Here is what I got for 7 crystals that contain manganese. The table lists their net spin moment per atom and formation energy, all calculated with PBE in VASP 6.6.1.

| crystal | structure | net moment per atom (μB) | formation energy (eV/atom) |
|---|---|---|---|
| Ca3Mn2Zn2As4 | C2/m | 0.000 | −0.537 |
| MnFeNiB | I-4 | 0.427 | −0.201 |
| Mn3NiTe4 | C2/m | 0.440 | −0.128 |
| Mn6Ga16Rh7 | Fm-3m | 0.667 | −0.280 |
| MgMn6Al2GaAs3 | P-6m2 | 0.961 | −0.193 |
| Mn2GaSn2 | Cmce | 0.964 | −0.006 |
| Mn6Co16Ge7 | Fm-3m | 1.208 | −0.063 |

As a rough trend, the entries with a larger net spin moment per atom also have a higher formation energy. It doesn't hold for every pair. For Mn6Ga16Rh7 I get a net spin moment per atom of 0.667 μB and a formation energy of −0.280 eV/atom, for MnFeNiB a net spin moment per atom of 0.427 μB and a formation energy of −0.201 eV/atom, so Mn6Ga16Rh7 has the larger net spin moment per atom but its formation energy is lower.